8 crystals of four elements listed. Their minimum optical phonon frequency, elastic constant C33, elastic constant C11 and maximum zone-centre phonon frequency without LO shift were calculated with SevenNet-l3i5, run in SevenNet 0.13.0.

| crystal | structure | min. optical phonon at Γ (cm⁻¹) | C33 (GPa) | C11 (GPa) | max. phonon at Γ, no LO shift (cm⁻¹) |
|---|---|---|---|---|---|
| Na2Mg2CS | P4mm | 25.98 | 42.83 | 84.9 | 476.72 |
| Li2NbSbS6 | R-3 | -84.41 | 58.42 | 53.9 | 343.06 |
| CaZrPd2Sn2 | R3m | 54.61 | 99.70 | 115.8 | 181.45 |
| InCuC2O6 | R-3 | 71.92 | 101.08 | 162.8 | 1307.22 |
| VMnB2O6 | R-3 | 160.70 | 150.84 | 250.7 | 1082.32 |
| Al8NiCuW2 | P4/mmm | 64.94 | 204.22 | 146.4 | 417.74 |
| LiTa2AuO6 | R3 | 48.57 | 211.42 | 188.7 | 846.65 |
| ScAl2InO6 | P-3m1 | 108.41 | 292.30 | 288.3 | 736.55 |

Elastic constant C11 and elastic constant C33 tend to rise together here. There are exceptions. Not all pairs follow. For Na2Mg2CS, elastic constant C11 is 84.9 GPa and elastic constant C33 is 42.83 GPa. For Li2NbSbS6, elastic constant C11 is 53.9 GPa and elastic constant C33 is 58.42 GPa. So the higher elastic constant C11 comes with the lower elastic constant C33 here. The elastic constant C33 of ScAl2InO6 is the highest here, 292.30 GPa. That of Na2Mg2CS is the lowest, 42.83 GPa. The table lists some phonon frequencies as negative. These are imaginary frequencies. They show that this form of the structure is not stable.